Below are calculated values of the maximum atomic spin moment, defect formation energy, maximum shift of a host atom and maximum gap near the Fermi level for 8 magnesium vacancies. The method throughout was PBE, run in VASP.

```json
[
  {"crystal": "MgF2", "crystal structure": "P4_2/mnm", "defect": "Mg vacancy, cell of 23 atoms", "max. spin moment of an atom (μB)": 0.4, "defect formation energy (eV)": 1.99, "max. shift of a host atom (Å)": 0.20, "max. gap near the Fermi level (eV)": 7.139},
  {"crystal": "MgGaInO4", "crystal structure": "R3m", "defect": "Mg vacancy, cell of 27 atoms", "max. spin moment of an atom (μB)": 0.4, "defect formation energy (eV)": 8.81, "max. shift of a host atom (Å)": 0.18, "max. gap near the Fermi level (eV)": 1.537},
  {"crystal": "Mg5ZnO6", "crystal structure": "P2/m", "defect": "Mg vacancy (site 2 of 3), cell of 23 atoms", "max. spin moment of an atom (μB)": 0.2, "defect formation energy (eV)": 8.05, "max. shift of a host atom (Å)": 0.12, "max. gap near the Fermi level (eV)": 3.543},
  {"crystal": "Mg4NbAlO8", "crystal structure": "I-4", "defect": "Mg vacancy, cell of 27 atoms", "max. spin moment of an atom (μB)": 0.6, "defect formation energy (eV)": 7.91, "max. shift of a host atom (Å)": 0.57, "max. gap near the Fermi level (eV)": 3.442},
  {"crystal": "ScAlMgO4", "crystal structure": "R3m", "defect": "Mg vacancy, +0.5% biaxial strain in the (0001) plane, cell of 27 atoms", "max. spin moment of an atom (μB)": 0.3, "defect formation energy (eV)": 8.64, "max. shift of a host atom (Å)": 0.16, "max. gap near the Fermi level (eV)": 3.996},
  {"crystal": "Mg2Zn2CdO5", "crystal structure": "R3m", "defect": "Mg vacancy (site 1 of 2), cell of 29 atoms", "max. spin moment of an atom (μB)": 0.4, "defect formation energy (eV)": 8.20, "max. shift of a host atom (Å)": 0.37, "max. gap near the Fermi level (eV)": 0.695},
  {"crystal": "Mg3Zn5O8", "crystal structure": "Pm", "defect": "Mg vacancy (site 3 of 3), cell of 31 atoms", "max. spin moment of an atom (μB)": 0.3, "defect formation energy (eV)": 7.93, "max. shift of a host atom (Å)": 0.33, "max. gap near the Fermi level (eV)": 1.472},
  {"crystal": "Mg2SeS", "crystal structure": "P-4m2", "defect": "Mg vacancy, cell of 31 atoms", "max. spin moment of an atom (μB)": 0.3, "defect formation energy (eV)": 5.50, "max. shift of a host atom (Å)": 0.14, "max. gap near the Fermi level (eV)": 2.437}
]
```

Maximum shift of a host atom and maximum atomic spin moment broadly go together here: a larger maximum shift of a host atom usually comes with a larger maximum atomic spin moment. The Mg vacancy in Mg3Zn5O8 goes against this: its maximum shift of a host atom is larger than that of the Mg vacancy in MgGaInO4 (0.33 Å against 0.18 Å), yet its maximum atomic spin moment is smaller (0.3 μB against 0.4 μB). Of the crystals listed, the Mg vacancy in Mg4NbAlO8 has the largest maximum shift of a host atom, at 0.57 Å, whilst the Mg vacancy in Mg5ZnO6 has the smallest, at 0.12 Å. The energies listed are for neutral defects, referenced to the pure elements for the atoms added or removed.